## Longitudinal speed of sound, Poisson's ratio and Debye temperature of crystals that contain tungsten

Listed below are the longitudinal speed of sound, Poisson's ratio and Debye temperature of 19 crystals that contain tungsten. All values were calculated with PET-MAD-S 1.6 using UPET.

```
crystal           longitudinal speed of sound (km/s)  Poisson's ratio  elastic Debye temperature (K)
ZrWC (P3m1)                                      5.1            0.373                         315.09
TaW (CsCl type)                                  3.8            0.360                         234.16
ZrCu2WO6 (R-3)                                   6.4            0.355                         451.96
Ta5W3 (P2/m)                                     3.7            0.352                         230.67
WC (rock salt)                                   5.7            0.335                         432.58
Ru3WO8 (P2/m)                                    6.5            0.328                         500.42
ScHfV2W2 (Imm2)                                  4.6            0.317                         307.14
TaWC (P3m1)                                      5.4            0.307                         401.86
NbW3 (Cmmm)                                      4.5            0.285                         323.38
TaWO3 (Cm)                                       5.5            0.282                         449.89
NbWMo2 (Heusler)                                 5.1            0.276                         370.58
Ta3WC4 (C2/c)                                    5.7            0.269                         480.36
AlWN2 (P3m1)                                     6.9            0.268                         574.95
ZrWMo4N6 (P3m1)                                  7.3            0.257                         630.83
Cs2TiWI6 (P-3m1)                                 2.4            0.254                         137.60
Cs2WCl6 (Fm-3m)                                  2.4            0.252                         145.93
W2SiGe (P-6m2)                                   5.7            0.232                         445.10
TiW2SnS8 (C2/m)                                  4.0            0.228                         286.50
RbWN2F (P4/mmm)                                  6.3            0.198                         529.28
```

Where the Debye temperature is higher, the longitudinal speed of sound is usually higher too. An exception is TaWO3: its Debye temperature is higher than that of WC (449.89 K against 432.58 K), yet its longitudinal speed of sound is lower (5.5 km/s against 5.7 km/s). Averaged over the 3 crystals that contain nitrogen, the Debye temperature is 578.35 K. Over the other crystals it is 344.58 K. The highest Debye temperature in the table is found for ZrWMo4N6 (630.83 K), the lowest for Cs2TiWI6 (137.60 K). It cannot be concluded from these calculations that all of the crystals can be made. Several exist only on paper.